We calculated the formation energy, density and volume per atom of 11 crystals that contain niobium with PBE+D3(BJ) in GPAW, and the table summarizes the results. Keep in mind that the mean atomic mass is taken from the formula and is not an outcome of the calculations.

```
crystal             formation energy (eV/atom)  density (g/cm³)  volume per atom (Å³)  mean atomic mass (u)
TaNbCl8 (C2)                             -1.43              3.8                  24.1                 55.75
NbGaS4 (P2/m)                            -0.79              4.1                  19.4                 48.48
NbSn3SeS7 (P3m1)                         -0.45              4.9                  21.2                 62.70
Nb2TeS3 (P3m1)                           -0.99              5.6                  20.1                 68.27
NbVReWS8 (Pmm2)                          -0.91              6.3                  17.0                 64.20
NbSn2Se6 (C2/m)                          -0.47              6.1                  24.3                 89.35
NbSn2Se3S3 (P3m1)                        -0.59              5.5                  22.3                 73.71
Nb2Re2Se5S3 (P3m1)                       -0.59              7.5                  19.3                 87.44
Nb2WSnSe4S4 (Pmm2)                       -0.66              6.3                  20.5                 77.71
Nb2W2Se5S3 (Pm)                          -0.84              7.4                  19.5                 87.04
NbPtS4 (P2/m)                            -0.65              6.1                  18.8                 69.37
```

Crystals with a higher density mostly have a higher mean atomic mass as well, though this is a tendency and not a strict rule. Compare NbVReWS8 with NbSn2Se3S3. Although NbVReWS8 has the higher density (6.3 g/cm³ versus 5.5 g/cm³), its mean atomic mass of 64.20 u is lower than the 73.71 u of NbSn2Se3S3.

Even though its atoms are heavier, NbSn2Se3S3 ends up less dense than NbVReWS8. The reason is that each atom in NbSn2Se3S3 takes up more room, 22.3 Å³ compared with 17.0 Å³. The same kind of deviation appears when Nb2WSnSe4S4 is compared with NbSn2Se6. The density is higher for Nb2WSnSe4S4 than for NbSn2Se6, at 6.3 g/cm³ and 6.1 g/cm³ respectively, whereas the mean atomic mass is lower for Nb2WSnSe4S4 than for NbSn2Se6, at 77.71 u against 89.35 u. The heavier atoms of NbSn2Se6 would by themselves raise its density. What makes NbSn2Se6 less dense than Nb2WSnSe4S4 is the space each atom occupies: 24.3 Å³ in NbSn2Se6, against 20.5 Å³ in Nb2WSnSe4S4. The 3 crystals that contain tungsten have a mean density of 6.7 g/cm³, compared with 5.5 g/cm³ for the others.